For 19 crystals that contain manganese, the net spin moment per atom and volume per atom were calculated with rev-vdW-DF2 in VASP, and the table gathers the results.

```
crystal               structure  net moment per atom (μB)  volume per atom (Å³)
MnSbO3                     P4mm                     0.000                12.320
MnAsSe3                    C2/m                     0.000                22.458
MnBePCl                      Cm                     0.000                19.346
BaMnAsCl                     Cm                     0.000                28.872
MnNi                       Amm2                     0.000                10.966
Mn2BiCl                    P4mm                     0.000                23.107
MnWSe2S2                   P3m1                     0.197                18.382
Mn2TlS2                  I4/mmm                     0.306                17.718
MnSi                      P2_13                     0.463                11.417
MnGeP2Se6                    C2                     0.500                24.379
NbMnI6                    P-31m                     0.500                35.004
MnGa2S4                     R3m                     0.610                20.265
MnBiO3         cubic perovskite                     0.742                11.627
MnBiO3                      R3c                     0.800                12.204
MnCdCl4                    P2/m                     0.833                23.772
Mn2As3P2Br2Cl                Cm                     0.872                22.105
MnSn                      P2_13                     1.109                16.831
MnPtBi                 P4_2/mmc                     1.461                22.030
MnCl2                  fluorite                     1.667                20.811
```

Knowing the volume per atom of a crystal here says little about its net spin moment per atom. A close match in volume per atom does not guarantee one in net spin moment per atom. MnAsSe3 (22.458 Å³) and MnPtBi (22.030 Å³) show this, with net spin moments per atom of 0.000 μB and 1.461 μB.